Net spin moments per atom computed for a set of crystals of three elements

The net spin moments per atom given here for 11 crystals of three elements are results of PBE calculations run in Quantum ESPRESSO 7.5. Unlike the other columns, the mean atomic mass is not calculated but taken from the formula.

```
crystal           mean atomic mass (u)  net moment per atom (μB)
Mn2PBr (R-3m)                       55                      0.00
MnZn2Te3 (Imm2)                     95                      0.00
Mn2PI (Cm)                          67                      0.00
LaFe4As12 (Im-3)                    74                      0.03
NiAg2O2 (R-3m)                      61                      0.13
MgNiF4 (Cmmm)                       26                      0.33
LiCo6Bi4 (P-6m2)                   109                      0.41
MgMnTe2 (P-3m1)                     84                      1.25
MnRuAs (P-62m)                      77                      1.33
Mn2BrN (R-3m)                       51                      1.43
Fe2Co2Ni (C2/m)                     58                      1.84
```

Sorting by the net spin moment per atom gives no clear order in the mean atomic mass.